This table covers 11 point defects in crystals that contain indium. The columns give change in volume per atom and distance to the site's neighbours, calculated with PET-OMat-S+D3(BJ) using UPET.

| crystal | crystal structure | defect | change in volume (%) | mean distance to neighbours (Å) |
|---|---|---|---|---|
| Ga3InSe3S | P3m1 | Pb-doped, cell of 32 atoms | 1.003 | 2.6678 |
| Ga2In2TeSe3 | P3m1 | 12.5% Ge, −3% biaxial strain in the (0001) plane | -0.220 | 2.5738 |
| Ga3In2P5 | R3m | 25% Hg | -0.517 | 2.5279 |
| Sc3InN4 | P2/c | Al-doped, cell of 32 atoms | -2.131 | 2.1852 |
| In4Te2SeS | P3m1 | P-doped, −1% biaxial strain in the (0001) plane, cell of 32 atoms | -1.355 | 2.5074 |
| Al2In2As3P | R3m | Ge-doped, cell of 32 atoms | 0.478 | 2.5251 |
| InAs | I-4m2 | 12.5% Cd, −1.5% biaxial strain in the (001) plane | -0.144 | 2.6083 |
| GaIn3Se4 | P3m1 | 16.7% Si | -1.979 | 2.4843 |
| NbInO4 | P2/c | Ga-doped, cell of 24 atoms | -3.027 | 2.0553 |
| GaIn3S4 | P3m1 | 25% Cl | -0.915 | 2.7868 |
| In8Te2Se3S3 | P3m1 | 4.17% Pb | 0.623 | 2.8674 |

On the whole, the change in volume per atom follows the distance to the site's neighbours upward. The tendency does not hold for GaIn3S4 with 25% Cl and Ge-doped Al2In2As3P. GaIn3S4 with 25% Cl has a larger distance to the site's neighbours (2.7868 Å vs. 2.5251 Å). Its change in volume per atom is nonetheless smaller (-0.915 % vs. 0.478 %).

The change in volume per atom ranges from -3.027 % for Ga-doped NbInO4 to 1.003 % for Pb-doped Ga3InSe3S. Consider P-doped In4Te2SeS and Ge-doped Al2In2As3P. Their distance to the site's neighbours is almost equal, at 2.5074 Å and 2.5251 Å. Their change in volume per atom is not, at -1.355 % and 0.478 %.